The table lists 10 point defects in crystals that contain arsenic with their outward shift of the neighbours and maximum shift of a host atom. All values were calculated with GFN1-xTB in tblite 0.8.0.

```
crystal,crystal structure,defect,mean outward shift of neighbours (Å),max. shift of a host atom (Å)
Ga4As3P,Amm2,"As vacancy (site 1 of 2), −1.5% biaxial strain in the (001) plane, cell of 47 atoms",-0.49,0.61
In4As3P,R3m,"P vacancy, cell of 31 atoms",-0.42,1.03
Al2In3AsP4,Cm,"P vacancy (site 2 of 4), cell of 29 atoms",-0.37,0.76
BAs,zinc blende,"B-on-As antisite, cell of 32 atoms",-0.25,0.25
Al2GaAsP2,P3m1,"Ga vacancy, cell of 23 atoms",-0.15,0.16
AlGa6SbAs6,Cm,"Ga vacancy (site 2 of 6), cell of 27 atoms",-0.14,0.29
In3AsP2,I-4m2,"As-on-In antisite (next to 4 P), cell of 30 atoms",-0.13,0.13
AlGa4As5,I-4,"Al-on-Ga antisite, cell of 30 atoms",-0.07,0.07
Ga2AsP,R3m,"Ga-on-As antisite, cell of 28 atoms",0.01,0.13
Ga3AlAs4,Cm,"As-on-Ga antisite (site 1 of 3), cell of 32 atoms",0.11,0.44
```

The maximum shift of a host atom and the outward shift of the neighbours tend to move in opposite directions. Where the maximum shift of a host atom is larger, the outward shift of the neighbours is mostly smaller. Not every pair follows this. The As-on-Ga antisite in Ga3AlAs4 has a maximum shift of a host atom of 0.44 Å, and the Ga vacancy in Al2GaAsP2 one of 0.16 Å. The outward shift of the neighbours of the As-on-Ga antisite in Ga3AlAs4 is larger, however, at 0.11 Å compared with -0.15 Å. The 6 crystals that contain gallium have a mean outward shift of the neighbours of -0.12 Å. For the others, the mean is -0.29 Å.